### Transverse speed of sound, density and Young's modulus for a set of crystals of space group Cm

Using UPET 0.3.1 with PET-MAD-S 1.6, transverse speed of sound, density and Young's modulus were computed for 13 crystals of space group Cm, and these values make up the table below.

\begin{tabular}{lrrr}
\hline
crystal & transverse speed of sound (km/s) & density (g/cm³) & Young's modulus (GPa) \\
\hline
Zr2W3MoN6 & 3.663 & 11.71 & 397.8 \\
Ta4WMoC2N4 & 3.348 & 13.19 & 378.5 \\
Al2B4P5N & 6.278 & 2.88 & 273.3 \\
Al3GaIn2N6 & 4.287 & 5.29 & 247.6 \\
Si3Ge2SnC2 & 3.739 & 4.68 & 162.6 \\
Si2Ge2SnC & 3.264 & 4.91 & 131.9 \\
AlGa5As3P2N & 3.241 & 4.78 & 124.8 \\
GaSi11 & 3.714 & 3.37 & 118.8 \\
Al5SbAs3P & 3.269 & 3.60 & 96.5 \\
AlGaInAs3 & 2.663 & 4.91 & 87.7 \\
Pb6Te3Se2S & 1.663 & 7.90 & 56.0 \\
Mg3ZnCd2Se3S3 & 2.267 & 3.91 & 53.7 \\
Cd2Cu4Si2TeSe7 & 1.871 & 5.37 & 50.6 \\
\hline
\end{tabular}

The transverse speed of sound ranges from 1.663 km/s for Pb6Te3Se2S up to 6.278 km/s for Al2B4P5N. As a rule, though not without exceptions, a higher transverse speed of sound goes together with a higher Young's modulus in this table. Compare Al3GaIn2N6 with Zr2W3MoN6. With 4.287 km/s against 3.663 km/s, Al3GaIn2N6 has the higher transverse speed of sound, and still its Young's modulus is lower: 247.6 GPa against 397.8 GPa. Similar transverse speed of sound does not guarantee similar Young's modulus, as Zr2W3MoN6 (3.663 km/s, 397.8 GPa) and GaSi11 (3.714 km/s, 118.8 GPa) show.